The following table gives the substitution energy and distance to the site's neighbours of 12 point defects in crystals that contain phosphorus. Every value in it was calculated with r2SCAN in the unnamed code.

```
crystal      crystal structure                      defect  substitution energy (eV)  mean distance to neighbours (Å)
TiZn3AgP4                P-43m   C-doped, cell of 36 atoms                       2.9                            2.097
ZnSnP2                   I-42d   B-doped, cell of 40 atoms                       1.3                            2.055
In6AsP5                   C222  Ga-doped, cell of 24 atoms                      −0.1                            2.426
InP                   wurtzite  Ru-doped, cell of 48 atoms                       1.9                            2.285
AlGa3P2N2                   Cm   O-doped, cell of 32 atoms                      −1.3                            2.115
Nb4As3P                     Cm   C-doped, cell of 48 atoms                       2.7                            2.407
GaP                zinc blende   B-doped, cell of 54 atoms                       1.4                            2.085
Cu2AgPS4                 I-42m  Mn-doped, cell of 32 atoms                       0.0                            2.341
Al3GaP2N2                 P3m1  Zn-doped, cell of 32 atoms                       0.3                            2.124
Ca3As2P                  P-62m  La-doped, cell of 36 atoms                      −0.4                            3.009
Ca3Zn2Cu2P4              P-3m1  Si-doped, cell of 33 atoms                       1.7                            2.330
Ta2WMoP4                  Amm2  Te-doped, cell of 24 atoms                       3.2                            2.655
```

A plot of distance to the site's neighbours against substitution energy for these crystals would show no clear trend. Among the 3 crystals that contain arsenic, the distance to the site's neighbours averages 2.614 Å. Among the others it averages 2.232 Å.

The defect energies refer to neutral defects, with atoms taken from or given to the pure elements.